Below are calculated values of the density and Poisson's ratio for 14 crystals that contain lithium. The method is PET-OMAD-S, and the program is UPET. The mean atomic mass follows directly from the formula. No calculation is needed for it.

\begin{tabular}{lrrrr}
\hline
crystal & structure & density (g/cm³) & mean atomic mass (u) & Poisson's ratio \\
\hline
Li3P & P6\_3/mmc & 1.501 & 12.95 & 0.1662 \\
NaLiH4N2 & Fdd2 & 1.408 & 7.75 & 0.2145 \\
Li4I3Br & Pm-3m & 4.165 & 61.05 & 0.2238 \\
Li2YSbSe4 & P2/m & 5.018 & 67.55 & 0.2398 \\
LiCdP & half-Heusler & 4.536 & 50.11 & 0.2444 \\
Li3NbTe3S & R3m & 3.458 & 66.07 & 0.2856 \\
LiAl2Ru & Heusler & 5.052 & 40.49 & 0.2943 \\
Li2AgSn & Heusler & 6.084 & 60.12 & 0.3190 \\
LiCu2Ge & Heusler & 7.022 & 51.67 & 0.3319 \\
LiPdClO6 & P312 & 4.314 & 27.20 & 0.3347 \\
Li3ScPd4 & Im-3m & 7.293 & 61.43 & 0.3369 \\
LiZn2Ru & Heusler & 7.625 & 59.69 & 0.3426 \\
LiAu3 & Cu3Au type & 15.732 & 149.46 & 0.3441 \\
LiCu2AgTe2 & P-3m1 & 7.337 & 82.85 & 0.3922 \\
\hline
\end{tabular}

At the top of the range in Poisson's ratio stands LiCu2AgTe2, with 0.3922. At the bottom stands Li3P, with 0.1662. Crystals with a higher density mostly have a higher Poisson's ratio as well. There are exceptions. LiAl2Ru and LiPdClO6 go against this tendency. The density of LiAl2Ru is higher, 5.052 g/cm³ against 4.314 g/cm³. Yet its Poisson's ratio is lower, 0.2943 against 0.3347.